Calculated gap between filled and empty levels and substitution energy of point defects in crystals that contain lutetium

This table lists the gap between filled and empty levels and substitution energy of 14 point defects in crystals that contain lutetium, which I calculated with PBEsol in VASP.

```
crystal    crystal structure                                                                defect  gap between filled and empty levels (eV)  substitution energy (eV)
Lu2MgS4               spinel                                            Ag-doped, cell of 28 atoms                                     0.000                     3.531
LuNiSb          half-Heusler                                            Zr-doped, cell of 24 atoms                                     0.000                     0.455
LuScTa2O8                 P2                                             W-doped, cell of 24 atoms                                     0.081                     3.662
Lu2O3                  P-3m1  Sc-doped, −1.5% biaxial strain in the (0001) plane, cell of 30 atoms                                     3.832                     0.022
LuVS4               I4_1/amd                                            Ti-doped, cell of 36 atoms                                     0.000                    −0.216
LuNiBi                 I-4m2     Te-doped, −1% biaxial strain in the (001) plane, cell of 24 atoms                                     0.000                    −0.324
LuSc3N4                 R-3m                                            Zr-doped, cell of 32 atoms                                     0.000                    −0.505
LuAsO4              I4_1/amd                                             P-doped, cell of 48 atoms                                     3.845                    −4.006
LuYO3                   P3m1    Zr-doped, +1% biaxial strain in the (0001) plane, cell of 30 atoms                                     0.000                     2.510
SrLu2O4                 Cmcm                                            Ca-doped, cell of 28 atoms                                     2.818                    −0.163
LuVO4               I4_1/amd                                             S-doped, cell of 36 atoms                                     2.161                     3.984
LuNbSi2O8              I-4m2                                            Fe-doped, cell of 36 atoms                                     0.130                     5.984
LuYTa2O8                  C2                                             W-doped, cell of 24 atoms                                     0.056                     3.595
LuPO4               I4_1/amd                                            Ti-doped, cell of 36 atoms                                     0.561                     3.517
```

For the 9 crystals that contain oxygen, the gap between filled and empty levels averages 1.498 eV, against 0.000 eV for the remaining ones. Knowing the substitution energy of a crystal in this table tells little about its gap between filled and empty levels.

All defects I list are neutral. Their energies assume that atoms are exchanged with the pure elements.